Here we compare 8 crystals that contain niobium in terms of their densities of states near the Fermi level. The values were computed with vdW-DF-cx, using Quantum ESPRESSO. The geometries used here come from an earlier relaxation with PBE+D3(BJ). Only the mean atomic mass is not a calculated quantity here. It is determined by the chemical formula.

```
crystal    structure  DOS within 0.2 eV of the Fermi level (states/eV per atom)  mean atomic mass (u)
NbPC2         P6_3mc                                                       0.72                  37.0
NbBiC2        P6_3mc                                                       0.19                  81.5
NbMoSe2S2       P3m1                                                       0.47                  68.5
ZrNbSe4        P-3m1                                                       0.48                  83.3
NbSbI4Cl4       Pmmm                                                       0.30                  86.4
NbSeS          P-3m1                                                       0.89                  68.0
NbSeS            R3m                                                       0.89                  68.0
NbS2             R3m                                                       0.86                  52.3
```

NbMoSe2S2 and NbSeS (R3m) have almost equal mean atomic mass, 68.5 u and 68.0 u, yet their density of states near the Fermi level is quite different: 0.47 states/eV per atom for the first and 0.89 states/eV per atom for the second. There is a general tendency for the density of states near the Fermi level to be lower where the mean atomic mass is higher. A counterexample is provided by NbSeS (P-3m1) and NbPC2. With a mean atomic mass of 68.0 u, NbSeS (P-3m1) lies above NbPC2 at 37.0 u, but its density of states near the Fermi level, at 0.89 states/eV per atom, is higher than the 0.72 states/eV per atom found for NbPC2. For the 4 crystals that contain sulfur, the density of states near the Fermi level averages 0.78 states/eV per atom. The other crystals in the table average 0.42 states/eV per atom.